Calculated ionisation energy and mean nearest-neighbour distance for sheets that contain germanium

Calculations with r2SCAN in VASP gave the ionisation energy and mean nearest-neighbour distance of 13 sheets that contain germanium, which are collected in the table.

```
crystal   ionisation energy (eV)  mean nearest-neighbour distance (Å)
MgGeBr6                      7.5                                 2.52
GeCl2                        7.2                                 2.68
GeSn2S6                      7.0                                 2.46
GeSn3S8                      7.0                                 2.50
GeBr2                        6.7                                 2.82
CdGeI6                       6.4                                 2.80
GeSn2Se6                     6.2                                 2.63
GeSnSe4                      6.1                                 2.60
GeI2                         6.1                                 3.02
GeAs                         5.5                                 2.45
GeSnPBr                      5.5                                 2.58
GeS                          5.4                                 2.41
GeSnPI                       5.3                                 2.63
```

The mean nearest-neighbour distance ranges from 2.41 Å for GeS to 3.02 Å for GeI2. Within this set, the mean nearest-neighbour distance gives no clear indication of the ionisation energy.